## Calculated surface energy and mean nearest-neighbour distance for films with (100) faces that contain oxygen

The table lists 16 films with (100) faces that contain oxygen with their surface energy and mean nearest-neighbour distance. Every value comes from my MACE-MPA-0 calculations in MACE.

| crystal | crystal structure | film | surface energy (J/m²) | mean nearest-neighbour distance (Å) |
|---|---|---|---|---|
| Bi2Se2O(100) | P4/nmm | 6.1 Å | 0.49 | 2.590 |
| Ba2CuO3(100) | Immm | 9.4 Å | 1.11 | 2.174 |
| CaRuO3(100) | Pnma | 11.1 Å | 1.16 | 2.045 |
| ZrO2(100) | C2/m | 19.0 Å | 0.85 | 2.029 |
| Ba2Cu2O3(100) | C2/m | 6.5 Å | 0.54 | 2.002 |
| Ti2O3(100) | Pnma | 7.9 Å | 0.43 | 2.000 |
| HfO2(100) | P4_2/mnm | 4.9 Å | 1.11 | 1.982 |
| IrO2(100) | rutile | 11.4 Å | 1.75 | 1.972 |
| MgO(100) | P4_2/mnm | 13.9 Å | 0.96 | 1.938 |
| HfNbO4(100) | P-42_1m | 4.8 Å | 0.85 | 1.917 |
| CaLi2GeO4(100) | I-42m | 5.1 Å | 0.89 | 1.893 |
| MgGeO3(100) | C2/m | 11.6 Å | 0.68 | 1.884 |
| ZrTiO4(100) | Pmn2_1 | 7.8 Å | 0.49 | 1.875 |
| GeO2(100) | Pbcn | 8.6 Å | 1.45 | 1.856 |
| TiO2(100) | Pbcn | 4.5 Å | 0.94 | 1.802 |
| SiGeN2O(100) | P2_1 | 4.8 Å | 1.51 | 1.665 |

There is no pattern I can make out linking mean nearest-neighbour distance to surface energy for these crystals. The spread in surface energy is set by IrO2(100), at 1.75 J/m², and Ti2O3(100), at 0.43 J/m². For the 3 crystals that contain titanium I get a mean surface energy of 0.62 J/m², against 1.03 J/m² for all the others. Although Ba2Cu2O3(100) and HfO2(100) are about level in mean nearest-neighbour distance, at 2.002 Å and 1.982 Å, they are well apart in surface energy, at 0.54 J/m² and 1.11 J/m².